Crystals of space group P6_3mc that contain selenium: lattice parameter c and elastic constant C44

This page collects calculated lattice parameter c and elastic constant C44 for 8 crystals of space group P6_3mc that contain selenium. The calculations used rev-vdW-DF2 as implemented in VASP 6.6.1.

<table>
<tr><th>crystal</th><th>c (Å)</th><th>C44 (GPa)</th></tr>
<tr><td>MoTeSe</td><td>13.497</td><td>19.2</td></tr>
<tr><td>In2TeSe</td><td>17.308</td><td>7.5</td></tr>
<tr><td>PbSe</td><td>17.085</td><td>12.0</td></tr>
<tr><td>NbTeSe</td><td>13.422</td><td>7.3</td></tr>
<tr><td>Ga2TeSe</td><td>16.465</td><td>8.3</td></tr>
<tr><td>Al2TeSe</td><td>16.863</td><td>7.8</td></tr>
<tr><td>SnSe</td><td>16.195</td><td>13.7</td></tr>
<tr><td>GeSe</td><td>15.470</td><td>12.8</td></tr>
</table>

MoTeSe has the highest elastic constant C44, at 19.2 GPa. NbTeSe has the lowest, at 7.3 GPa. We see no clear link between the lattice parameter c and the elastic constant C44 among these crystals. The elastic constant C44 follows no single direction down the group: Al2TeSe 7.8 GPa, Ga2TeSe 8.3 GPa, In2TeSe 7.5 GPa.